**Table of volume per atom, maximum zone-centre phonon frequency without LO shift and band gap for crystals of space group I-4m2**

The following table contains calculated values: the volume per atom, maximum zone-centre phonon frequency without LO shift and band gap of 8 crystals of space group I-4m2, obtained with LDA in VASP 6.6.1.

| crystal | volume per atom (Å³) | max. phonon at Γ, no LO shift (cm⁻¹) | band gap (eV) |
|---|---|---|---|
| ZrHfSi2O8 | 10.60 | 1030 | 4.843 |
| HfTiO4 | 12.30 | 704 | 2.245 |
| Si2Ge3C | 17.56 | 547 | 0.000 |
| Si5Ge | 20.23 | 498 | 0.416 |
| Si2Ge | 20.65 | 481 | 0.413 |
| TaAl2Ni | 14.07 | 384 | 0.000 |
| GaIn2Sb3 | 31.67 | 205 | 0.000 |
| GeBiSbTe4 | 31.17 | 115 | 0.000 |

A tendency can be seen in the table: a larger band gap mostly comes with a higher maximum zone-centre phonon frequency without LO shift. Si2Ge and Si2Ge3C form an exception: with band gap values of 0.413 eV and 0.000 eV, the maximum zone-centre phonon frequency without LO shift of Si2Ge (481 cm⁻¹) is lower than that of Si2Ge3C (547 cm⁻¹). Separating the 4 crystals that contain germanium from the others gives mean band gaps of 0.207 eV and 1.772 eV, respectively. Measured band gaps are usually larger than those calculated with LDA.